**Density, band gap and volume per atom of crystals of space group Pmm2, calculated values**

For 9 crystals of space group Pmm2, the density, band gap and volume per atom listed here were obtained from calculations with MS2, carried out in GPAW.

| crystal | density (g/cm³) | band gap (eV) | volume per atom (Å³) |
|---|---|---|---|
| CaMgAsI | 3.019 | 1.4 | 36.60 |
| CaMgAsBr | 2.784 | 1.5 | 32.69 |
| CaMgAsCl | 2.977 | 0.2 | 24.37 |
| GaInAsP | 4.976 | 0.7 | 24.23 |
| AlGaInAsP2 | 4.208 | 1.7 | 22.91 |
| AlGaAsP | 3.867 | 1.6 | 21.75 |
| ZrTaGe2 | 9.800 | 0.0 | 17.68 |
| TaWCN | 15.435 | 0.0 | 10.51 |
| RuWCN | 12.907 | 0.0 | 10.00 |

The density ranges from 2.784 g/cm³ for CaMgAsBr to 15.435 g/cm³ for TaWCN. As a rule, the density and the volume per atom move in opposite directions in this table, although individual crystals may depart from this. An exception is found in GaInAsP and AlGaAsP. The density of GaInAsP is higher (4.976 g/cm³ against 3.867 g/cm³), but its volume per atom, at 24.23 Å³, is larger than that of AlGaAsP, at 21.75 Å³. The mean atomic mass of GaInAsP is 72.61 u, while that of AlGaAsP is 50.65 u. This difference accounts for the higher density of GaInAsP, even though its volume per atom is larger. With respect to density, CaMgAsI and CaMgAsCl are almost alike, at 3.019 g/cm³ and 2.977 g/cm³. With respect to volume per atom, they are not: 36.60 Å³ against 24.37 Å³.